## Ionisation energy and minimum direct gap of single layers

For each of 12 single layers, the table shows the ionisation energy and minimum direct gap. These figures were computed with HSE06, using Quantum ESPRESSO. The structures come from an earlier relaxation with PBE.

| crystal | ionisation energy (eV) | minimum direct gap (eV) |
|---|---|---|
| H3ClO | 8.93 | 7.33 |
| MgZnCl4 | 8.94 | 5.97 |
| Hg2Br3Cl | 8.09 | 4.00 |
| H3BrO | 8.32 | 6.48 |
| AlP | 5.82 | 3.44 |
| MgI2 | 7.40 | 5.14 |
| CdBr2 | 8.06 | 4.21 |
| MgCl2 | 9.23 | 7.30 |
| ZrPtS4 | 6.64 | 2.08 |
| WMoO4 | 7.26 | 2.51 |
| Mg2Br3Cl | 8.18 | 5.96 |
| CdCl2 | 8.97 | 5.05 |

The ionisation energy ranges from 5.82 eV for AlP to 9.23 eV for MgCl2. In most pairs of crystals, the one with the higher ionisation energy also has the larger minimum direct gap. Compare CdCl2 with H3BrO. With 8.97 eV against 8.32 eV, CdCl2 has the higher ionisation energy. Its minimum direct gap, however, is smaller, at 5.05 eV against 6.48 eV. With 8.93 eV and 8.97 eV, H3ClO and CdCl2 have almost equal ionisation energies. Their minimum direct gaps, 7.33 eV and 5.05 eV, are clearly apart.